Crystals of space group I-4: minimum direct gaps

The following table gives minimum direct gaps for 12 crystals of space group I-4. These are calculated values, obtained with VASP 6.6.1 at the r2SCAN+rVV10 level. The geometries used here are those obtained from an earlier relaxation with r2SCAN. The mean atomic mass column comes from the formula alone and involves no calculation.

```
crystal    mean atomic mass (u)  minimum direct gap (eV)
SiGePb2O8                    54                    0.331
Li2ZnSnS4                    41                    2.684
ZnIn2S4                      60                    2.051
HfSnS4                       71                    2.065
SiGeSn2O8                    39                    2.330
ZnAg2SnS4                    66                    0.916
Hf2SiGeO8                    49                    5.374
KLaZrSnO6                    48                    4.467
Al2CuAuS4                    55                    1.669
GaCuHg2S4                    83                    0.163
MoSnS4                       57                    0.252
Zr2SiGeO8                    34                    4.822
```

Broadly, minimum direct gap and mean atomic mass move in opposite directions: where the minimum direct gap is larger, the mean atomic mass is usually lower. This does not hold for every pair. HfSnS4 has the larger minimum direct gap (2.065 eV against 0.331 eV for SiGePb2O8), yet its mean atomic mass is higher: 71 u against 54 u. Another departure from the trend is seen with Hf2SiGeO8 and SiGeSn2O8. The minimum direct gap of Hf2SiGeO8 is larger than that of SiGeSn2O8 (5.374 eV against 2.330 eV), but the mean atomic mass of Hf2SiGeO8 is higher, at 49 u compared with 39 u.